For 8 crystals that contain hafnium, the minimum direct gaps were calculated with HSE06 using VASP 6.6.1, and the results are given below. These calculations were performed on structures that had already been relaxed at the PBE+D3(BJ) level. Unlike the other columns, the mean atomic mass is determined by the composition alone and does not come from the calculations.

```
crystal   structure  minimum direct gap (eV)  mean atomic mass (u)
ZrHfI8           P2                    2.699                 128.5
HfSe2          Pa-3                    0.796                 112.1
HfIN           R-3m                    3.025                 106.5
ZrHf2Se6      P-31m                    1.931                 102.4
HfSnS4         P2/m                    1.547                  70.9
Hf3TiS8        P2/m                    1.128                  70.0
Hf2TiS6       P-3m1                    1.174                  66.4
HfCl4          C2/c                    5.171                  64.1
```

At the upper end of the range of minimum direct gap lies HfCl4 with 5.171 eV. At the lower end lies HfSe2 with 0.796 eV. No clear relation between the mean atomic mass and the minimum direct gap is seen in this table. When the table is divided into the 3 crystals that contain sulfur and the rest, mean values of the minimum direct gap of 1.283 eV and 2.724 eV are found.